### Crystals that contain calcium: band gaps

For 11 crystals that contain calcium I ran PBEsol calculations in VASP. The table shows the resulting band gaps. For the structures I used r2SCAN relaxations done in advance, with a different method from the one used here. The average atomic mass is fixed by the formula, so it doesn't depend on the calculations.

| crystal | structure | band gap (eV) | mean atomic mass (u) |
|---|---|---|---|
| CaTiO3 | cubic perovskite | 1.82 | 27 |
| CaTiO3 | I4/mcm | 2.26 | 27 |
| CaTiO3 | Cmcm | 2.08 | 27 |
| Ca4P2O | I4/mmm | 1.18 | 34 |
| CaHfAl2O6 | P4/mmm | 2.13 | 37 |
| CaCl2 | Pnnm | 5.37 | 37 |
| Ba4CaSn5O15 | P4/mmm | 0.81 | 57 |
| CaPb3 | Cu3Au type | 0.00 | 165 |
| SrCa3Pb12 | Im-3m | 0.00 | 168 |
| SrCaPb6 | P4/mmm | 0.00 | 171 |
| Sr3CaPb12 | Im-3m | 0.00 | 174 |

The 4 crystals that contain lead have a mean band gap of 0.00 eV, the others one of 2.24 eV. In general, the band gap goes down as the mean atomic mass goes up. Where the mean atomic mass is higher, the band gap tends to be smaller. One case that doesn't fit is CaCl2 compared with CaTiO3 (cubic perovskite). The mean atomic mass of CaCl2 is 37 u and that of CaTiO3 (cubic perovskite) is 27 u, but the band gap of CaCl2 (5.37 eV) is larger than the 1.82 eV of CaTiO3 (cubic perovskite).